## Maximum zone-centre phonon frequency without LO shift and mean nearest-neighbour distance: results for crystals of space group P3m1

Below are 8 crystals of space group P3m1 with their maximum zone-centre phonon frequency without LO shift and mean nearest-neighbour distance. We computed them with PBEsol, using VASP.

```
crystal   max. phonon at Γ, no LO shift (cm⁻¹)  mean nearest-neighbour distance (Å)
InCuAu2                                 208.16                               2.7137
ZnCd7Se8                                220.48                               2.5991
CuIr                                    252.39                               2.5726
GaCuS2                                  383.62                               2.2320
BaTiS3                                  406.04                               2.5615
Si5Ge3                                  483.45                               2.3787
Sn2PbC3                                 630.55                               2.1902
AlInB2N4                               1211.78                               1.6721
```

Across the table, the maximum zone-centre phonon frequency without LO shift ranges from 208.16 cm⁻¹ for InCuAu2 to 1211.78 cm⁻¹ for AlInB2N4. Where the mean nearest-neighbour distance is larger, the maximum zone-centre phonon frequency without LO shift is usually lower. The trend fails for BaTiS3 and GaCuS2. BaTiS3 has the larger mean nearest-neighbour distance of the two, 2.5615 Å against 2.2320 Å. Still, its maximum zone-centre phonon frequency without LO shift is higher, at 406.04 cm⁻¹ against 383.62 cm⁻¹. The mean maximum zone-centre phonon frequency without LO shift is 281.39 cm⁻¹ for the 3 crystals that contain copper and 590.46 cm⁻¹ for the rest.